# Results for crystals that contain palladium: volume per atom and density

Calculations with rev-vdW-DF2 in VASP yield the volume per atom and density for 8 crystals that contain palladium. These values make up the table. The mean atomic mass is not a result of the calculations. It follows directly from the formula.

| crystal | structure | volume per atom (Å³) | mean atomic mass (u) | density (g/cm³) |
|---|---|---|---|---|
| ZrPdS4 | P2/m | 20.09 | 54.3 | 4.489 |
| PdS2 | Pbca | 18.91 | 56.8 | 4.991 |
| LaAl3Pd | I4mm | 20.36 | 65.3 | 5.321 |
| Pd2SeS3 | Pc | 19.53 | 64.7 | 5.498 |
| PdPtSe2S2 | P-1 | 21.12 | 87.3 | 6.860 |
| Ta2PdSe6 | C2/m | 22.18 | 104.7 | 7.837 |
| PdPtTe4 | P2/m | 24.93 | 135.3 | 9.015 |
| CuPd | CsCl type | 13.38 | 85.0 | 10.547 |

The volume per atom is largest for PdPtTe4 (24.93 Å³). It is smallest for CuPd (13.38 Å³). As a rule, a larger volume per atom goes with a higher mean atomic mass, though the rule need not hold for every pair. One exception is ZrPdS4. Its volume per atom of 20.09 Å³ exceeds the 13.38 Å³ of CuPd, but its mean atomic mass (54.3 u) is lower than that of CuPd (85.0 u).